The table below lists the volumes per atom of 10 crystals that contain germanium, calculated with SevenNet-l3i5 in SevenNet. The column with the mean atomic mass is derived from the formula, not from the calculated results.

| crystal | volume per atom (Å³) | mean atomic mass (u) |
|---|---|---|
| Si2GeN4 (Imma) | 9.0 | 26.40 |
| MgGeO3 (R32) | 10.0 | 28.99 |
| Ca6SiGeO2 (Imm2) | 21.3 | 37.32 |
| GeSnO4 (I4_1/a) | 10.8 | 42.56 |
| Si5Ge3 (Amm2) | 21.5 | 44.79 |
| Zr3Co3Si2Ge (P-6) | 15.1 | 64.36 |
| WMoSi3Ge (P4mm) | 14.1 | 72.78 |
| CeAlGe (I4_1md) | 22.3 | 79.91 |
| Ge2SnSe3 (I4/mmm) | 24.6 | 83.48 |
| Ge4Pb (I-4m2) | 27.3 | 99.54 |

A larger volume per atom mostly goes together with a higher mean atomic mass in this table. A counterexample is given by Ca6SiGeO2 and WMoSi3Ge. Although Ca6SiGeO2 has the larger volume per atom (21.3 Å³ against 14.1 Å³), a lower mean atomic mass is obtained for it (37.32 u against 72.78 u). Of all entries, Ge4Pb has the largest volume per atom, at 27.3 Å³, while Si2GeN4 has the smallest volume per atom, at 9.0 Å³.

Calculations of this type do not establish that the crystals can be made, and a number of them exist only on paper.